Calculations with r2SCAN in VASP gave change in volume per atom, maximum gap near the Fermi level and distance to the site's neighbours for 12 antimony-doped crystals. The results are listed below.

```
crystal    crystal structure                      defect  change in volume (%)  max. gap near the Fermi level (eV)  mean distance to neighbours (Å)
SiC                 wurtzite  Sb-doped, cell of 48 atoms                  4.54                                 2.1                             2.34
Si2SnN4               P2_1/m  Sb-doped, cell of 28 atoms                  4.38                                 1.5                             2.01
In2Si2O7               Fd-3m  Sb-doped, cell of 44 atoms                  4.17                                 2.2                             1.97
HgZnTe2                  R3m  Sb-doped, cell of 28 atoms                  3.73                                 0.5                             3.00
LiAsF6                   R-3  Sb-doped, cell of 32 atoms                  3.12                                 6.3                             1.89
Mg2SeS                   R3m  Sb-doped, cell of 28 atoms                  2.41                                 1.0                             2.83
AlGa4As4P                R3m  Sb-doped, cell of 30 atoms                  1.67                                 1.0                             2.58
TiPN3                   Amm2  Sb-doped, cell of 30 atoms                  1.19                                 1.0                             2.03
La4Se3O4                Amm2  Sb-doped, cell of 33 atoms                  1.14                                 0.3                             3.38
MgTe                wurtzite  Sb-doped, cell of 36 atoms                  0.25                                 2.6                             2.82
CaCd2P2                P-3m1  Sb-doped, cell of 30 atoms                  0.19                                 1.0                             2.94
Cs2TeI6                Fm-3m  Sb-doped, cell of 36 atoms                 -0.58                                 1.1                             2.95
```

A larger maximum gap near the Fermi level mostly goes with a smaller distance to the site's neighbours. Sb-doped MgTe and Sb-doped Si2SnN4 break the trend. The maximum gap near the Fermi level is larger for Sb-doped MgTe (2.6 eV) than for Sb-doped Si2SnN4 (1.5 eV). The distance to the site's neighbours is larger for Sb-doped MgTe (2.82 Å) than for Sb-doped Si2SnN4 (2.01 Å).

Sb-doped Cs2TeI6 and Sb-doped AlGa4As4P likewise do not follow the tendency. For Sb-doped Cs2TeI6, the maximum gap near the Fermi level is 1.1 eV. For Sb-doped AlGa4As4P, it is 1.0 eV. The distance to the site's neighbours is 2.95 Å for Sb-doped Cs2TeI6 and 2.58 Å for Sb-doped AlGa4As4P. So Sb-doped Cs2TeI6 has the larger maximum gap near the Fermi level, but its distance to the site's neighbours is larger. The distance to the site's neighbours is largest for Sb-doped La4Se3O4 (3.38 Å) and smallest for Sb-doped LiAsF6 (1.89 Å). The mean distance to the site's neighbours is 2.11 Å for the 3 crystals that contain silicon. It is 2.71 Å for the rest.